**Table: volume per atom, Poisson's ratio and maximum atomic spin moment of crystals that contain iron**

Calculations with LDA in SIESTA gave the volume per atom, Poisson's ratio and maximum atomic spin moment listed here. The table holds 6 crystals that contain iron. With LDA, volumes tend to come out slightly too small. Densities are then slightly too high.

| crystal | volume per atom (Å³) | Poisson's ratio | max. spin moment of an atom (μB) |
|---|---|---|---|
| FeCo (CsCl type) | 10.6 | 0.3268 | 2.6 |
| Mn2FeSb (F-43m) | 12.5 | 0.3292 | 2.6 |
| Fe3Sn (Cu3Au type) | 12.8 | 0.3426 | 2.1 |
| TaFe (CsCl type) | 13.5 | 0.3781 | 0.9 |
| TaFe3 (Cu3Au type) | 11.5 | 0.3345 | 0.9 |
| VFe3 (Cu3Au type) | 10.4 | 0.3042 | 0.9 |

TaFe has the highest Poisson's ratio, at 0.3781. VFe3 has the lowest, at 0.3042. Sort the crystals by volume per atom. The Poisson's ratio then mostly rises along the list. So a larger volume per atom tends to go with a higher Poisson's ratio. The tendency does not hold for Mn2FeSb and TaFe3. The volume per atom is 12.5 Å³ for Mn2FeSb and 11.5 Å³ for TaFe3. The Poisson's ratio is 0.3292 for Mn2FeSb and 0.3345 for TaFe3, so lower for Mn2FeSb.